For this sheet I ran LDA (VWN) calculations in FLEUR on 9 crystals of three elements. The table gives the resulting minimum direct gap and effective electron mass. I took the crystal structures from earlier relaxations with PBE. I obtained the mean atomic mass from the formula of each crystal, not from the calculations.

```
crystal         structure  minimum direct gap (eV)  electron mass (mₑ)  mean atomic mass (u)
LuNbO4               P2_1                    2.921                 2.0                 55.31
ZrHfO4               R-3m                    3.453                 0.9                 55.62
Li2SnF6             P-31m                    4.868                 0.8                 27.40
SrMgCl4              R-3m                    4.009                 0.4                 42.29
MgZn3O4              Amm2                    1.209                 0.2                 35.56
BiHS               P4/nmm                    1.207                 0.2                 80.68
AlInP2              P-4m2                    1.364                 0.1                 50.94
CsSnBr3  cubic perovskite                    0.606                 0.1                 98.27
Zn2SeS               P3m1                    1.145                 0.1                 60.45
```

- The minimum direct gap is largest for Li2SnF6, with 4.868 eV, and smallest for CsSnBr3, with 0.606 eV.
- Crystals with a higher mean atomic mass mostly have a smaller minimum direct gap.
- The tendency does not hold for ZrHfO4 and MgZn3O4: although the mean atomic mass of ZrHfO4 (55.62 u) is higher than that of MgZn3O4 (35.56 u), the minimum direct gap of ZrHfO4 (3.453 eV) is larger than that of MgZn3O4 (1.209 eV).